## Crystals of space group R-3m that contain silver: mean nearest-neighbour distance and density

The following table gives mean nearest-neighbour distance and density for 16 crystals of space group R-3m that contain silver. These are calculated values, obtained with MACE 0.3.16 at the MACE-MPA-0 level. Mean atomic mass is included for reference. It is set by the formula and is not a calculated quantity.

| crystal | mean nearest-neighbour distance (Å) | density (g/cm³) | mean atomic mass (u) |
|---|---|---|---|
| Ag | 2.941 | 9.9 | 107.87 |
| TaAgN2 | 2.115 | 9.5 | 79.21 |
| CoAg | 2.720 | 9.5 | 83.40 |
| Co5Ag2 | 2.494 | 9.2 | 72.92 |
| CaAg4Bi2 | 2.984 | 8.9 | 127.07 |
| ZnAg | 2.796 | 8.8 | 86.62 |
| InAg | 3.007 | 8.6 | 111.34 |
| CoAgO2 | 2.117 | 7.5 | 49.70 |
| CaAg4Sb2 | 2.902 | 7.4 | 102.15 |
| CaAg4As2 | 2.772 | 7.3 | 88.77 |
| GaAgTe2 | 2.925 | 7.1 | 108.20 |
| CuAg7O4 | 2.032 | 6.8 | 73.55 |
| CuAg3O2 | 1.969 | 6.7 | 69.86 |
| Mg2ZnAg3 | 2.797 | 6.4 | 72.93 |
| LiAgO2 | 2.199 | 5.7 | 36.70 |
| ScAgO2 | 2.123 | 5.4 | 46.21 |

There is a general tendency for the mean nearest-neighbour distance to be larger where the mean atomic mass is higher. This does not hold for every pair. CuAg7O4 has the higher mean atomic mass (73.55 u against 36.70 u for LiAgO2), yet its mean nearest-neighbour distance is smaller: 2.032 Å against 2.199 Å. The mean atomic mass hardly differs between CuAg7O4 and Mg2ZnAg3 (73.55 u, 72.93 u), whereas the mean nearest-neighbour distance does (2.032 Å, 2.797 Å). The mean nearest-neighbour distance increases steadily down the group: CaAg4As2 2.772 Å, CaAg4Sb2 2.902 Å, CaAg4Bi2 2.984 Å.